For 14 crystals that contain zinc we computed the effective electron masses at the PBE level in Quantum ESPRESSO. The results are given in the following table. We list the mean atomic mass for reference. It is taken from the formula rather than computed.

| crystal | mean atomic mass (u) | electron mass (mₑ) |
|---|---|---|
| ZnCd3Se2S2 (Pm) | 78 | 0.090 |
| Ta2Zn2O7 (C2/m) | 55 | 1.206 |
| MgZnSi2O6 (P2/m) | 24 | 0.380 |
| ScZn2Al2InO8 (Pm) | 34 | 0.312 |
| ZnCdTe2 (R3m) | 108 | 0.063 |
| ZnAgP2HO7 (P-1) | 29 | 0.482 |
| Zn2TeSe (P-4m2) | 84 | 0.079 |
| MgZnGe2O6 (R3) | 33 | 0.270 |
| Mg2Zn2TeS3 (Pmm2) | 50 | 0.189 |
| Mg2Zn2TeSe2S (P-42_1m) | 62 | 0.151 |
| MgZn3CdO5 (R3m) | 41 | 0.151 |
| MgZnIn4S8 (F-43m) | 58 | 0.131 |
| MgZn3Ge2Sn2N8 (P1) | 45 | 0.123 |
| Sr2ZnS3 (Pnma) | 56 | 0.369 |

The largest effective electron mass in the table belongs to Ta2Zn2O7 (1.206 mₑ), and the smallest to ZnCdTe2 (0.063 mₑ). Broadly speaking, the crystals whose mean atomic mass is higher are the ones whose effective electron mass is smaller. One exception is Ta2Zn2O7 compared with MgZnGe2O6: Ta2Zn2O7 has the higher mean atomic mass of the two (55 u against 33 u), yet its effective electron mass is larger (1.206 mₑ against 0.270 mₑ). A good pair to compare is Ta2Zn2O7 and Sr2ZnS3. Their mean atomic masses are close, at 55 u and 56 u, while their effective electron masses are well apart, at 1.206 mₑ and 0.369 mₑ.